The table lists substitution energy, maximum gap near the Fermi level and maximum atomic spin moment for 15 mercury-doped crystals, calculated with r2SCAN in VASP.

```
crystal     crystal structure                      defect  substitution energy (eV)  max. gap near the Fermi level (eV)  max. spin moment of an atom (μB)
Ga2Se3                     Cc  Hg-doped, cell of 50 atoms                       1.9                                1.38                             0.256
Ga2S3                      Cc  Hg-doped, cell of 40 atoms                       2.6                                2.06                             0.334
YScInN3                  P3m1  Hg-doped, cell of 24 atoms                       3.5                                1.27                             0.102
ScAl2In3N6               P31m  Hg-doped, cell of 36 atoms                       3.8                                1.16                             0.198
Na2Be2O3               P2_1/c  Hg-doped, cell of 28 atoms                       4.8                                2.59                             0.359
SrAlGaS4               P4/nbm  Hg-doped, cell of 28 atoms                       4.8                                2.61                             0.121
AlIn3O6                    R3  Hg-doped, cell of 40 atoms                       5.2                                1.83                             0.113
GaInO3               P6_3/mmc  Hg-doped, cell of 40 atoms                       5.2                                1.26                             0.174
Ga4CdO7                  C2/c  Hg-doped, cell of 24 atoms                       6.4                                1.62                             0.450
Al2GaInN4               P-42m  Hg-doped, cell of 32 atoms                       6.8                                1.32                             0.127
ScAlN2                   R-3m  Hg-doped, cell of 32 atoms                       8.0                                0.43                             0.141
ScGaO3                     Cm  Hg-doped, cell of 30 atoms                       9.7                                2.70                             0.178
AlGa2InO6                  R3  Hg-doped, cell of 40 atoms                       9.8                                2.12                             0.173
AlAgO2                   R-3m  Hg-doped, cell of 28 atoms                       9.9                                1.40                             0.132
SrLaAlO4                 I4mm  Hg-doped, cell of 35 atoms                      10.8                                2.59                             0.230
```

No pattern connecting substitution energy and maximum gap near the Fermi level emerges from this table. The energies refer to neutral defects and to atoms taken from or returned to the pure elements.